# The change in volume per atom and distance to the site's neighbours of point defects in crystals that contain strontium

We look at the change in volume per atom and distance to the site's neighbours of 12 point defects in crystals that contain strontium. The numbers are calculated, not measured. The method is MACE-MPA-0, and the program is MACE.

| crystal | crystal structure | defect | change in volume (%) | mean distance to neighbours (Å) |
|---|---|---|---|---|
| SrGa2H2 | P-3m1 | Zr-doped, cell of 40 atoms | -3.0 | 2.240 |
| SrSnO3 | cubic perovskite | Hf-doped, cell of 40 atoms | 0.1 | 2.061 |
| Sr2HfSnO6 | C2/m | 4.17% F | 0.8 | 2.251 |
| BaSrTa2O6 | P4/mmm | 16.7% N | -0.1 | 2.037 |
| SrHfP2 | R-3m | Ba-doped, cell of 28 atoms | 1.2 | 3.083 |
| Sr2TaGaO6 | I4/m | N-doped, cell of 40 atoms | 0.5 | 1.946 |
| SrCu2O2 | I4_1/amd | Ba-doped, cell of 30 atoms | 2.0 | 2.807 |
| K5Sr2As3 | I4/mmm | Sn-doped, cell of 30 atoms | 3.4 | 3.794 |
| SrZn2P2 | P-3m1 | Au-doped, cell of 30 atoms | 1.1 | 2.629 |
| Sr4As2O | I4/mmm | Ba-doped, cell of 35 atoms | 0.7 | 3.150 |
| SrHfC3N6 | R3 | Ca-doped, cell of 44 atoms | -1.5 | 2.481 |
| SrSi6N8 | Imm2 | C-doped, cell of 30 atoms | 0.5 | 1.799 |

- A larger distance to the site's neighbours usually means a larger change in volume per atom in this table. The link is a tendency, not an exact one.
- Compare Zr-doped SrGa2H2 with C-doped SrSi6N8. The distance to the site's neighbours of Zr-doped SrGa2H2 is larger, 2.240 Å against 1.799 Å. But the change in volume per atom of Zr-doped SrGa2H2 is smaller, -3.0 % against 0.5 %.
- Likewise, compare Ca-doped SrHfC3N6 with N-doped Sr2TaGaO6. The distance to the site's neighbours of Ca-doped SrHfC3N6 is 2.481 Å, and that of N-doped Sr2TaGaO6 is 1.946 Å. The larger distance to the site's neighbours belongs to Ca-doped SrHfC3N6. The change in volume per atom of Ca-doped SrHfC3N6 is nevertheless smaller, with -1.5 % against 0.5 %.
- The range of the change in volume per atom runs from -3.0 % for Zr-doped SrGa2H2 to 3.4 % for Sn-doped K5Sr2As3.
- Compare Zr-doped SrGa2H2 with Sr2HfSnO6 with 4.17% F. The distance to the site's neighbours is almost equal, 2.240 Å against 2.251 Å. The change in volume per atom, however, is -3.0 % against 0.8 %.